### Crystals of space group R3m that contain sulfur and their calculated band gaps

The table below lists the band gaps of 7 crystals of space group R3m that contain sulfur, which we calculate with rSCAN in VASP 6.6.1. A relaxation with PBEsol provides the crystal structures used here. The column for mean atomic mass comes from the formula alone and not from the calculations.

| crystal | mean atomic mass (u) | band gap (eV) |
|---|---|---|
| Zn2SeS | 60 | 2.078 |
| ZnCdSeS | 72 | 1.112 |
| SnSeS | 77 | 0.781 |
| Cd7Se2S5 | 79 | 1.076 |
| Cd2SeS | 84 | 1.163 |
| GeSnTeS | 88 | 0.272 |
| Hg2SeS | 128 | 0.000 |

On the whole, the mean atomic mass falls as the band gap rises, with some exceptions. The tendency does not hold for Cd2SeS and SnSeS. With 1.163 eV against 0.781 eV, Cd2SeS has the larger band gap, yet its mean atomic mass is higher: 84 u against 77 u. The band gap is largest for Zn2SeS, at 2.078 eV, and smallest for Hg2SeS, at 0.000 eV. The band gap decreases steadily along Zn2SeS 2.078 eV, Cd2SeS 1.163 eV, Hg2SeS 0.000 eV, where one element moves down its group of the periodic table.